## Computed values of gap between filled and empty levels and maximum atomic spin moment for point defects in crystals that contain oxygen

For 10 point defects in crystals that contain oxygen, the gap between filled and empty levels and maximum atomic spin moment were calculated with PBE+rVV10L, using VASP 6.6.1, and the results are collected in the following table. Before the values were computed, the structures were relaxed with PBEsol.

\begin{tabular}{lrrrr}
\hline
crystal & crystal structure & defect & gap between filled and empty levels (eV) & max. spin moment of an atom (μB) \\
\hline
ZrTiPb2O6 & P4mm & Cu-doped, cell of 30 atoms & 0.49 & 0.5 \\
Al3InO6 & R3 & Al vacancy (site 1 of 3), cell of 39 atoms & 0.00 & 0.3 \\
Ca3SiO5 & R3m & Ca vacancy (site 1 of 3), cell of 26 atoms & 0.00 & 0.4 \\
SiGeN2O & P2\_1 & 8.33\% S & 0.52 & 0.3 \\
Na2Mn3O7 & P-1 & N-doped, cell of 24 atoms & 0.19 & 2.7 \\
Y2AlGaO6 & R3 & Hf-doped, cell of 40 atoms & 0.19 & 0.3 \\
ZrHfGe2O8 & I-4 & P-doped, cell of 24 atoms & 0.06 & 0.1 \\
TiZnO3 & R3c & 12.5\% Al & 0.00 & 0.2 \\
ZrHfSi2O8 & I-4m2 & Si vacancy (site 2 of 2), cell of 35 atoms & 0.00 & 0.7 \\
ZrSi3O8 & P3 & Si vacancy (site 3 of 3), cell of 35 atoms & 0.10 & 0.5 \\
\hline
\end{tabular}

The maximum atomic spin moment and the gap between filled and empty levels appear to vary independently of each other in this set.